## Crystals of space group Fd-3m that contain oxygen and their lattice parameter a and effective electron mass

The calculations used PBEsol in VASP and cover 8 crystals of space group Fd-3m that contain oxygen. For each, the table gives the lattice parameter a and effective electron mass.

| crystal | a (Å) | electron mass (mₑ) |
|---|---|---|
| V2Si2O7 | 9.1085 | 1.279 |
| La2Pt2O7 | 10.4820 | 1.195 |
| LiTaO3 | 10.3138 | 0.667 |
| Ge2Bi2O7 | 10.1722 | 0.572 |
| Lu2Zr2O7 | 10.2979 | 0.545 |
| Ta2Cd2O7 | 10.3938 | 0.304 |
| Ta2Zn2O7 | 10.1710 | 0.278 |
| Ta2Hg2O7 | 10.4812 | 0.197 |

For these crystals, knowing the lattice parameter a says little about the effective electron mass. The series Ta2Zn2O7 0.278 mₑ, Ta2Cd2O7 0.304 mₑ, Ta2Hg2O7 0.197 mₑ replaces one element by the next one down its group. The effective electron mass does not follow this order in a single direction.

Separating the 4 crystals that contain tantalum from the rest gives mean effective electron mass values of 0.362 mₑ and 0.898 mₑ, respectively. V2Si2O7 shows the largest effective electron mass, 1.279 mₑ. At the other end, Ta2Hg2O7 has the smallest effective electron mass, 0.197 mₑ.